We calculate gap between filled and empty levels, maximum shift of a host atom and outward shift of the neighbours for 6 point defects in crystals that contain molybdenum with PBE, using VASP 6.6.1, and list them below.

```
crystal,crystal structure,defect,gap between filled and empty levels (eV),max. shift of a host atom (Å),mean outward shift of neighbours (Å)
WMoO6,P4mm,"O vacancy (next to 1 W), cell of 31 atoms",0.000,0.471,0.47
SrHfMoO6,F-43m,"Sr vacancy, cell of 35 atoms",0.000,0.111,0.09
Cr2MoSi6,C222,"Cr-on-Mo antisite, cell of 36 atoms",0.227,0.049,-0.04
ZrHf2MoO8,Amm2,"O vacancy (site 2 of 6), cell of 23 atoms",0.950,0.533,-0.11
W3MoO12,P4mm,"W vacancy (site 2 of 3), cell of 31 atoms",0.000,1.775,-0.37
MgMoH2O5,P-1,"Mo vacancy, cell of 35 atoms",2.254,1.683,-0.69
```

Sorting by outward shift of the neighbours roughly reverses the order by maximum shift of a host atom: the larger the outward shift of the neighbours, the smaller the maximum shift of a host atom, on the whole. Exceptions exist, among them the O vacancy in WMoO6 and the Cr-on-Mo antisite in Cr2MoSi6. The outward shift of the neighbours of the O vacancy in WMoO6 is larger (0.47 Å versus -0.04 Å), while its maximum shift of a host atom is larger (0.471 Å versus 0.049 Å). The maximum shift of a host atom ranges from 0.049 Å for the Cr-on-Mo antisite in Cr2MoSi6 to 1.775 Å for the W vacancy in W3MoO12.